**Calculated minimum direct gaps for crystals of space group Imm2**

The table lists the minimum direct gaps of 11 crystals of space group Imm2, calculated with G0W0@PBE in VASP. Before these calculations, the structures had been relaxed with a different method, PBEsol. The mean atomic mass follows from the formula of each crystal and therefore does not depend on the calculations.

| crystal | minimum direct gap (eV) | mean atomic mass (u) |
|---|---|---|
| Mg2Hg3Se5 | 0.88 | 104.5 |
| SiGe | 0.96 | 50.4 |
| Ga3SbAsP | 1.05 | 72.8 |
| Al2GaSb2As | 1.30 | 73.7 |
| B3P2N | 1.90 | 18.1 |
| Al2GaAsP2 | 2.36 | 43.4 |
| YScGaN3 | 2.51 | 40.9 |
| ScAlInN3 | 3.11 | 38.1 |
| LiNO2 | 5.69 | 13.2 |
| NaNO2 | 6.76 | 17.2 |
| KNO2 | 6.99 | 21.3 |

- The minimum direct gap ranges from 0.88 eV for Mg2Hg3Se5 to 6.99 eV for KNO2.
- Crystals with a higher mean atomic mass tend to have a smaller minimum direct gap.
- The tendency does not hold for Al2GaSb2As and SiGe. The mean atomic mass of Al2GaSb2As, 73.7 u, is higher than that of SiGe, 50.4 u, but its minimum direct gap, 1.30 eV, is larger than the 0.96 eV of SiGe.